# Gap between filled and empty levels and maximum atomic spin moment of point defects in crystals that contain oxygen

This table gives calculated values of the gap between filled and empty levels and maximum atomic spin moment for 7 point defects in crystals that contain oxygen. All calculations were carried out with HSE06 in VASP. The crystal structures had been relaxed with r2SCAN+rVV10 before these calculations were carried out.

<table>
<tr><th>crystal</th><th>crystal structure</th><th>defect</th><th>gap between filled and empty levels (eV)</th><th>max. spin moment of an atom (μB)</th></tr>
<tr><td>HgO</td><td>P3_221</td><td>Co-doped, cell of 24 atoms</td><td>1.5</td><td>2.7</td></tr>
<tr><td>SrBi2O4</td><td>C2/m</td><td>P-doped, cell of 28 atoms</td><td>1.4</td><td>0.4</td></tr>
<tr><td>MoO3</td><td>Pnma</td><td>25% Ag</td><td>0.1</td><td>0.8</td></tr>
<tr><td>NiH2O2</td><td>P-3m1</td><td>H vacancy, cell of 44 atoms</td><td>0.0</td><td>1.7</td></tr>
<tr><td>PbO</td><td>P4/nmm</td><td>In-doped, cell of 32 atoms</td><td>1.3</td><td>0.3</td></tr>
<tr><td>CrClO</td><td>Pmmn</td><td>O vacancy, cell of 23 atoms</td><td>1.7</td><td>2.9</td></tr>
<tr><td>CuSiO3</td><td>Pmma</td><td>25% Sn</td><td>3.5</td><td>0.7</td></tr>
</table>

CuSiO3 with 25% Sn has the largest gap between filled and empty levels in the table, at 3.5 eV, whereas the smallest gap between filled and empty levels belongs to the H vacancy in NiH2O2, at 0.0 eV. Knowing the maximum atomic spin moment of a crystal in this table tells us little about its gap between filled and empty levels.